Here we collect bulk modulus and volume per atom of 10 crystals of space group P-6m2, each value calculated with PET-MAD-S 1.6+D3(BJ) using UPET.

| crystal | bulk modulus (GPa) | volume per atom (Å³) |
|---|---|---|
| GaInTeSe | 27 | 29.732 |
| In4Se3S | 30 | 28.495 |
| In2SeS | 31 | 27.665 |
| Al4Se3S | 32 | 24.070 |
| WMoTe4 | 35 | 25.722 |
| Ga4Se3S | 36 | 23.564 |
| Ga2SeS | 36 | 22.812 |
| MoTeSe | 38 | 22.897 |
| W2TeSe3 | 45 | 21.849 |
| GaBN2 | 93 | 12.773 |

Among these crystals, GaBN2 shows the highest bulk modulus (93 GPa), while GaInTeSe shows the lowest (27 GPa). We see a general tendency for a higher bulk modulus to go with a smaller volume per atom. Compare WMoTe4 with Al4Se3S: the bulk modulus of WMoTe4 is higher (35 GPa against 32 GPa), and still its volume per atom is larger, at 25.722 Å³ against 24.070 Å³.